## Calculated basal-plane Drude plasma energy, formation energy, maximum zone-centre phonon frequency without LO shift and c-axis product of resistivity and mean free path for crystals of space group P4/mmm

For 6 crystals of space group P4/mmm the basal-plane Drude plasma energy, formation energy, maximum zone-centre phonon frequency without LO shift and c-axis product of resistivity and mean free path were computed with PBE, using VASP, and the results are listed below.

| crystal | basal-plane Drude plasma energy (eV) | formation energy (eV/atom) | max. phonon at Γ, no LO shift (cm⁻¹) | c-axis product of resistivity and mean free path (×10⁻¹⁶ Ω m²) |
|---|---|---|---|---|
| TaAlCo2 | 4.901 | -0.390 | 334.82 | 8.504 |
| ZnNi | 5.337 | -0.251 | 248.92 | 6.586 |
| TaNbRu2 | 5.666 | -0.276 | 198.58 | 7.461 |
| ZrHfB2 | 6.819 | -0.400 | 541.78 | 7.270 |
| Al5Ni | 8.434 | -0.211 | 305.31 | 11.032 |
| In3Ag | 8.486 | 0.007 | 109.73 | 12.068 |

If you compare maximum zone-centre phonon frequencies without LO shift and formation energies, the crystals with the higher maximum zone-centre phonon frequencies without LO shift mostly have the lower formation energies. Al5Ni and TaNbRu2 are a case where the trend breaks. Although Al5Ni has the higher maximum zone-centre phonon frequency without LO shift, at 305.31 cm⁻¹ versus 198.58 cm⁻¹, its formation energy is higher, at -0.211 eV/atom versus -0.276 eV/atom. At the top end of the maximum zone-centre phonon frequency without LO shift column sits ZrHfB2 with 541.78 cm⁻¹. At the bottom end sits In3Ag with 109.73 cm⁻¹.